## Calculated mean nearest-neighbour distance and maximum zone-centre phonon frequency without LO shift of crystals with the antifluorite structure that contain tin

Each row is one of 6 crystals with the antifluorite structure that contain tin, and the columns give its mean nearest-neighbour distance and maximum zone-centre phonon frequency without LO shift as calculated with PBEsol using VASP.

| crystal | mean nearest-neighbour distance (Å) | max. phonon at Γ, no LO shift (cm⁻¹) |
|---|---|---|
| Sn2Pb | 3.1717 | 94.8 |
| In2Sn | 3.0774 | 106.0 |
| Ge2Sn | 2.8882 | 141.7 |
| Ag2Sn | 2.7750 | 154.6 |
| Mg2Sn | 2.9193 | 216.7 |
| Li2Sn | 2.8022 | 284.0 |

Crystals with a higher maximum zone-centre phonon frequency without LO shift mostly have a smaller mean nearest-neighbour distance. An exception is Mg2Sn: its maximum zone-centre phonon frequency without LO shift is higher than that of Ge2Sn (216.7 cm⁻¹ against 141.7 cm⁻¹), yet its mean nearest-neighbour distance is larger (2.9193 Å against 2.8882 Å). Start with the extremes: the mean nearest-neighbour distance is largest for Sn2Pb, at 3.1717 Å, and smallest for Ag2Sn, at 2.7750 Å.